Crystals with the spinel structure, with volume per atom and density

Given below are volume per atom and density of 14 crystals with the spinel structure, as calculated with PET-OMAD-S using UPET 0.3.1. No calculation was needed for the mean atomic mass, which follows directly from the formula.

```
crystal,volume per atom (Å³),density (g/cm³),mean atomic mass (u)
LiW2O4,10.10,10.299,62.7
MgIr2O4,11.50,9.752,67.5
CuIr2S4,16.70,8.183,82.3
ZnIn2O4,12.71,6.700,51.3
ZnGa2O4,10.38,6.144,38.4
Zr2CuSe4,22.39,5.952,80.3
Lu2CdS4,23.55,5.950,84.4
ZnAl2O4,9.48,4.588,26.2
Y2MgSe4,27.42,4.481,74.0
Sc2ZnO4,11.75,4.426,31.3
Mg2GeO4,10.10,4.350,26.5
Rb2MoO4,19.32,4.063,47.3
Y2CdS4,24.64,4.029,59.8
MgAl2O4,9.53,3.541,20.3
```

A tendency is seen: as the volume per atom rises, the mean atomic mass mostly rises with it. Compare Rb2MoO4 (volume per atom 19.32 Å³, mean atomic mass 47.3 u) with MgIr2O4 (volume per atom 11.50 Å³, mean atomic mass 67.5 u). Rb2MoO4 has the larger volume per atom, yet the lower mean atomic mass. The mean volume per atom is 11.65 Å³ for the 9 crystals that contain oxygen and 22.94 Å³ for all others.